# The effective electron mass, formation energy and minimum direct gap of crystals that contain oxygen

In this section we look at 17 crystals that contain oxygen, whose effective electron mass, formation energy and minimum direct gap were calculated with PBEsol in Quantum ESPRESSO 7.5 and are given in the table below. The mean atomic mass listed in the table follows from the formula of each crystal and does not depend on the calculations.

\begin{tabular}{lrrrrr}
\hline
crystal & structure & electron mass (mₑ) & formation energy (eV/atom) & minimum direct gap (eV) & mean atomic mass (u) \\
\hline
Ti2SiPb3O9 & P4/mmm & 0.6 & -2.25 & 1.17 & 59 \\
KTaO3 & cubic perovskite & 0.4 & -2.75 & 2.76 & 54 \\
YIn3O6 & R3 & 0.3 & -2.14 & 2.12 & 53 \\
BaMgHfTiO6 & Pmmm & 0.5 & -2.98 & 2.31 & 48 \\
Na2HgSiO4 & C222\_1 & 0.5 & -1.84 & 1.71 & 42 \\
KCdGeO3F & P-6m2 & 0.3 & -1.46 & 0.93 & 42 \\
NbCuO3 & R3c & 0.7 & -1.95 & 0.59 & 41 \\
NbCuO3 & R-3c & 0.5 & -1.95 & 0.40 & 41 \\
SrCaO2 & Pnma & 0.4 & -2.84 & 3.11 & 40 \\
Y4SiO8 & C2/m & 0.6 & -3.32 & 3.62 & 39 \\
AlGaCu2O4 & Pnnm & 0.5 & -1.74 & 1.49 & 36 \\
SrCaTi2O6 & I4mm & 0.6 & -3.24 & 2.03 & 32 \\
Mg3Zn4O7 & Imm2 & 0.2 & -1.98 & 1.58 & 32 \\
CaSc2ZrO6 & P2\_1/c & 1.4 & -3.33 & 3.29 & 32 \\
SiGeO4 & P321 & 0.6 & -2.25 & 3.88 & 27 \\
TiO2 & P4\_12\_12 & 0.9 & -3.04 & 3.33 & 27 \\
LiCoO2 & R-3m & 1.5 & -1.58 & 0.92 & 24 \\
\hline
\end{tabular}

- In most cases, a crystal with a higher formation energy has a smaller minimum direct gap, though this should be read as a tendency rather than a strict rule.
- Looking closely, SiGeO4 and SrCaTi2O6 do not fit the pattern. The formation energy is −2.25 eV/atom for SiGeO4 and −3.24 eV/atom for SrCaTi2O6, while the minimum direct gap is 3.88 eV for SiGeO4 and 2.03 eV for SrCaTi2O6, so the minimum direct gap of SiGeO4 is larger.
- Of the crystals in the table, SiGeO4 has the largest minimum direct gap, 3.88 eV, and NbCuO3 (R-3c) the smallest, 0.40 eV.
- If we separate out the 3 crystals that contain copper, their mean minimum direct gap comes to 0.83 eV, compared with 2.34 eV for the others.